For 9 films that contain iridium, the mean nearest-neighbour distance, work function and density of states near the Fermi level were computed with PBE in CP2K, and the results appear in the table.

| crystal | crystal structure | film | mean nearest-neighbour distance (Å) | work function (eV) | DOS within 0.2 eV of the Fermi level (states/eV per atom) |
|---|---|---|---|---|---|
| NiPd2IrGe2(010) | P2_1/m | 7.5 Å | 2.45 | 4.6 | 0.5 |
| Ir2SnO6(001) | – | 10 Å, Sn at the surface | 1.97 | 4.8 | 0.6 |
| Ir5S2O8(100) | – | 11 Å, S at the surface | 2.01 | 5.1 | 0.6 |
| IrO2(001) | – | 10 Å, Ir at the surface | 1.93 | 4.9 | 0.7 |
| Ti2Ir2Si3Ge(010) | – | 9 Å, Ge at the surface | 2.42 | 4.4 | 0.7 |
| Ti2AlIr2Si3(010) | – | 9 Å, Al at the surface | 2.42 | 4.2 | 0.8 |
| NiIrGe(001) | P4/nmm | 18.3 Å | 2.46 | 4.9 | 0.9 |
| CoIrMo2(101) | – | 8 Å, Ir at the surface | 2.58 | 5.4 | 1.1 |
| Pd2Ir(010) | Cmmm | 5.8 Å | 2.72 | 5.3 | 1.9 |

At one end of the range was Pd2Ir(010), with a density of states near the Fermi level of 1.9 states/eV per atom. At the other was NiPd2IrGe2(010), with 0.5 states/eV per atom. Crystals with a larger mean nearest-neighbour distance mostly had a higher density of states near the Fermi level as well. A counterexample came from NiPd2IrGe2(010) and IrO2(001): with 2.45 Å the mean nearest-neighbour distance of NiPd2IrGe2(010) was larger than the 1.93 Å of IrO2(001), but its density of states near the Fermi level of 0.5 states/eV per atom was lower than 0.7 states/eV per atom.